## Calculated maximum atomic spin moment and maximum gap near the Fermi level of point defects in crystals that contain tantalum

For 9 point defects in crystals that contain tantalum we have calculated the maximum atomic spin moment and maximum gap near the Fermi level with PBE, using SIESTA, and the results are collected in the following table. Before these calculations were made, the structures were relaxed with PBEsol, a different method.

```json
[
  {"crystal": "LuTaO4", "crystal structure": "P2/c", "defect": "Ta vacancy, cell of 23 atoms", "max. spin moment of an atom (μB)": 1.1, "max. gap near the Fermi level (eV)": 2.9},
  {"crystal": "Li2TaNbO6", "crystal structure": "R3", "defect": "Pd-doped, cell of 40 atoms", "max. spin moment of an atom (μB)": 0.7, "max. gap near the Fermi level (eV)": 0.8},
  {"crystal": "Li7TaO6", "crystal structure": "R3", "defect": "8.33% N", "max. spin moment of an atom (μB)": 0.7, "max. gap near the Fermi level (eV)": 2.8},
  {"crystal": "Ta2Cd2O7", "crystal structure": "Fd-3m", "defect": "Li-doped, cell of 44 atoms", "max. spin moment of an atom (μB)": 0.7, "max. gap near the Fermi level (eV)": 2.3},
  {"crystal": "TaInO4", "crystal structure": "P2/c", "defect": "In vacancy, cell of 23 atoms", "max. spin moment of an atom (μB)": 0.6, "max. gap near the Fermi level (eV)": 3.0},
  {"crystal": "Li5TaO5", "crystal structure": "C2/m", "defect": "W-doped, cell of 66 atoms", "max. spin moment of an atom (μB)": 0.6, "max. gap near the Fermi level (eV)": 3.0},
  {"crystal": "MgTa2O6", "crystal structure": "Pmn2_1", "defect": "Mg vacancy, cell of 35 atoms", "max. spin moment of an atom (μB)": 0.3, "max. gap near the Fermi level (eV)": 3.0},
  {"crystal": "YTaSi2O8", "crystal structure": "I-4m2", "defect": "Ta-on-Si antisite (site 2 of 2), cell of 36 atoms", "max. spin moment of an atom (μB)": 0.2, "max. gap near the Fermi level (eV)": 3.2},
  {"crystal": "YTaO4", "crystal structure": "P2/c", "defect": "Y vacancy, cell of 23 atoms", "max. spin moment of an atom (μB)": 0.1, "max. gap near the Fermi level (eV)": 3.5}
]
```

Crystals with a larger maximum gap near the Fermi level tend to have a smaller maximum atomic spin moment, though the rule is not without exceptions. The Ta vacancy in LuTaO4 is an exception: its maximum gap near the Fermi level is larger than that of Pd-doped Li2TaNbO6 (2.9 eV against 0.8 eV), yet its maximum atomic spin moment is larger, 1.1 μB against 0.7 μB.